Calculations with SIESTA at the WC level have now been completed for 11 crystals of space group P-3m1, and the table gives their mean nearest-neighbour distance and Fermi velocity.

| crystal | mean nearest-neighbour distance (Å) | mean Fermi velocity (×10⁵ m/s) |
|---|---|---|
| InAgSn2 | 2.8750 | 8.98 |
| InCuSn2 | 2.7532 | 9.10 |
| LiTiS2 | 2.4758 | 3.85 |
| CoNi2 | 2.4436 | 3.14 |
| ZrCrN2 | 2.1526 | 3.41 |
| GeSn | 2.6371 | 4.16 |
| AuPdSn2 | 2.7657 | 9.38 |
| CuPdSb2 | 2.6898 | 7.79 |
| NbMoN2 | 2.1848 | 6.13 |
| TiAgS2 | 2.5191 | 3.33 |
| InPdSn2 | 2.7699 | 7.38 |

Among these crystals, InAgSn2 has the largest mean nearest-neighbour distance (2.8750 Å) and ZrCrN2 the smallest (2.1526 Å). In general, the Fermi velocity is higher where the mean nearest-neighbour distance is larger, with some exceptions. The trend does not hold for TiAgS2 and NbMoN2. Although TiAgS2 has the larger mean nearest-neighbour distance (2.5191 Å against 2.1848 Å), its Fermi velocity is lower: 3.33 ×10⁵ m/s against 6.13 ×10⁵ m/s.